### Crystals that contain zinc: band gaps

The table below lists the band gaps of 16 crystals that contain zinc, as calculated with HSE06@PBE in GPAW. It should be mentioned that the crystal structures had been relaxed with rev-vdW-DF2 before these values were calculated. The mean atomic mass is given for reference. It is determined by the formula rather than by the calculations.

| crystal | structure | mean atomic mass (u) | band gap (eV) |
|---|---|---|---|
| ZnSnSeS | R3m | 74 | 1.367 |
| ZnSnSe2 | R3m | 86 | 0.886 |
| ZnO | zinc blende | 41 | 2.399 |
| ZnSn7Se8 | Cm | 96 | 0.563 |
| ZnPbSeS | P6_3mc | 96 | 1.174 |
| ZnSn2F6 | Immm | 46 | 4.147 |
| ZnPb3O4 | Cm | 94 | 1.587 |
| ZnO | wurtzite | 41 | 2.514 |
| MgZn2SnO4 | Cm | 42 | 2.014 |
| ZnSnTe2 | Pmn2_1 | 110 | 0.527 |
| MgZnBr4 | P2/m | 68 | 4.443 |
| ZnSnO2 | P4/nmm | 54 | 1.915 |
| ZnO | P4_2/mnm | 41 | 2.545 |
| ZnGeO2 | Pnma | 43 | 1.948 |
| ZnGe2SnO4 | Cm | 49 | 1.885 |
| ZnGeO2 | Cm | 43 | 2.927 |

In most cases, the crystals whose band gap is larger are those whose mean atomic mass is lower. Consider, as a counterexample, MgZnBr4 and MgZn2SnO4. The band gap is 4.443 eV for MgZnBr4 and 2.014 eV for MgZn2SnO4, whereas the mean atomic mass is 68 u and 42 u, so the mean atomic mass of MgZnBr4 is higher despite its larger band gap.